## Screening results: densities for crystals that contain nitrogen

For this screening we calculated the densities of 10 crystals that contain nitrogen using PW91 as implemented in VASP, and the results are collected in the table. Mean atomic masses are included for reference. They come from the formulas, not from the calculations.

```
crystal,structure,density (g/cm³),mean atomic mass (u)
AlN,zinc blende,3.197,20.5
AlN,P6_3/mmc,3.425,20.5
Sc2Al2InN5,C2/m,5.136,32.9
ZnGeN2,Pmn2_1,5.758,41.5
Sn3N4,I-43d,6.396,58.9
InAlN2,R-3m,6.581,42.5
TiMoN2,P3m1,7.153,43.0
Zr2TaSbN4,P-6m2,8.506,67.6
ZrHfMo4N6,P-3m1,9.495,61.5
ZrHfN2,P-6m2,10.361,74.4
```

The highest density belongs to ZrHfN2 and the lowest density to AlN (zinc blende), with 10.361 g/cm³ and 3.197 g/cm³ respectively. As a rule, though not without exceptions, a crystal with a higher mean atomic mass in this table also has a higher density.

Not every crystal fits, though. Sn3N4 has a mean atomic mass of 58.9 u against 42.5 u for InAlN2, but its density, at 6.396 g/cm³, is lower than the 6.581 g/cm³ of InAlN2. Of all the crystals, 3 contain zirconium. Their mean density is 9.454 g/cm³, against 5.378 g/cm³ for the remaining ones.

Keep in mind that these calculations say nothing about whether every crystal here can be made. Some are known only on paper.